Calculated values of the distance to the site's neighbours, maximum gap near the Fermi level and change in volume per atom for 10 point defects in crystals that contain gallium are collected in the table. The calculations used r2SCAN in VASP 6.6.1.

\begin{tabular}{lrrrrr}
\hline
crystal & crystal structure & defect & mean distance to neighbours (Å) & max. gap near the Fermi level (eV) & change in volume (\%) \\
\hline
AlGa2N3 & Immm & 16.7\% C & 2.101 & 0.765 & 2.3 \\
GaIn2P3 & Imm2 & Sn-doped, cell of 30 atoms & 2.583 & 1.099 & 1.0 \\
LiGa2AgTe4 & I-4 & Mn-doped, cell of 32 atoms & 2.720 & 1.143 & 0.4 \\
GaInAsP & I2\_12\_12\_1 & 12.5\% Cd & 2.593 & 0.922 & -0.2 \\
GaInO3 & P6\_3/mmc & 25\% Pb & 2.318 & 0.627 & 3.2 \\
Al2GaIn2Sb5 & Imm2 & 20\% Sn & 2.697 & 0.307 & 0.3 \\
GaP & zinc blende & 25\% Ge & 2.414 & 0.746 & 2.0 \\
GaAlN2 & P3m1 & 11.1\% Si & 1.786 & 2.593 & 0.7 \\
Ga2In3P5 & I-4m2 & 20\% Te & 2.821 & 0.748 & 10.4 \\
AlGa2SbP2 & P3m1 & Sn-doped, cell of 24 atoms & 2.562 & 0.306 & 2.8 \\
\hline
\end{tabular}

No clear connection between distance to the site's neighbours and change in volume per atom appears among the crystals listed.